For 8 crystals of space group P4/mmm, the mean nearest-neighbour distance and formation energy listed here were obtained from calculations with PBEsol, carried out in VASP 6.6.1. Unlike the other columns, the mean atomic mass requires no calculation, being fixed by the formula.

| crystal | mean atomic mass (u) | mean nearest-neighbour distance (Å) | formation energy (eV/atom) |
|---|---|---|---|
| SrCaCu2O4 | 39.8 | 2.081 | -1.85 |
| Sc5AlN6 | 28.0 | 2.149 | -1.91 |
| Sr2CaTa3O9 | 60.1 | 2.167 | -2.95 |
| ZrMoN2 | 53.8 | 2.209 | -1.11 |
| Re6GePbC2 | 142.1 | 2.217 | 0.65 |
| Al4NiCu | 38.4 | 2.452 | -0.23 |
| Fe13Pt3 | 82.0 | 2.485 | -0.02 |
| BaSrBi5Sb | 174.0 | 3.494 | -0.50 |

At the upper end of the range in mean nearest-neighbour distance stands BaSrBi5Sb, with 3.494 Å. At the lower end stands SrCaCu2O4, with 2.081 Å. Taken as a whole, the table shows a higher formation energy for crystals whose mean nearest-neighbour distance is larger. An exception is found in BaSrBi5Sb and Re6GePbC2. The mean nearest-neighbour distance of BaSrBi5Sb is larger (3.494 Å against 2.217 Å), but its formation energy, at -0.50 eV/atom, is lower than that of Re6GePbC2, at 0.65 eV/atom. With respect to mean nearest-neighbour distance, Sr2CaTa3O9 and ZrMoN2 are almost alike, at 2.167 Å and 2.209 Å. With respect to formation energy, they are not: -2.95 eV/atom against -1.11 eV/atom.